**Calculated formation energy, shear modulus and transverse speed of sound of crystals that contain phosphorus**

The table below gives the formation energy, shear modulus and transverse speed of sound of 15 crystals that contain phosphorus. All values come from MACE-MPA-0 calculations carried out in MACE 0.3.16.

```
crystal        structure  formation energy (eV/atom)  shear modulus (GPa)  transverse speed of sound (km/s)
TaNbMo2P4           Amm2                     -0.7771                  129                             3.944
Al4P3N              Amm2                     -0.6700                   44                             4.202
Li4Zn4As3P         P-43m                     -0.5272                   36                             2.864
Al5SbAs2P2         I-4m2                     -0.4464                   37                             3.305
MgCuP               Pnma                     -0.4284                   44                             3.165
AlGa2BP3N             Pm                     -0.3349                   39                             3.250
AlGa3InBP6            P1                     -0.2980                   40                             3.237
GaIn3P4             Pmm2                     -0.2669                   31                             2.656
Ga3InSbP3            R3m                     -0.2615                   33                             2.695
Ga2In2SbAsP2        Pmm2                     -0.2343                   26                             2.316
Al4B2As5P             Cm                     -0.1757                   34                             2.991
Cu4GeP10             R3m                     -0.1090                   33                             2.830
AlGa2Sb3As4P2         Cm                     -0.0917                   21                             2.049
Re3P               I-42m                     -0.0915                  100                             2.386
Zn3AsP              Cmme                      0.0067                   16                             1.786
```

Among these crystals, Zn3AsP has the highest formation energy, 0.0067 eV/atom, and TaNbMo2P4 the lowest, -0.7771 eV/atom. The formation energy and the transverse speed of sound largely run against each other: where the formation energy is higher, the transverse speed of sound is usually lower. One exception concerns AlGa2BP3N and Li4Zn4As3P: AlGa2BP3N has the higher formation energy, -0.3349 eV/atom compared with -0.5272 eV/atom, but its transverse speed of sound, 3.250 km/s, is higher than the 2.864 km/s of Li4Zn4As3P.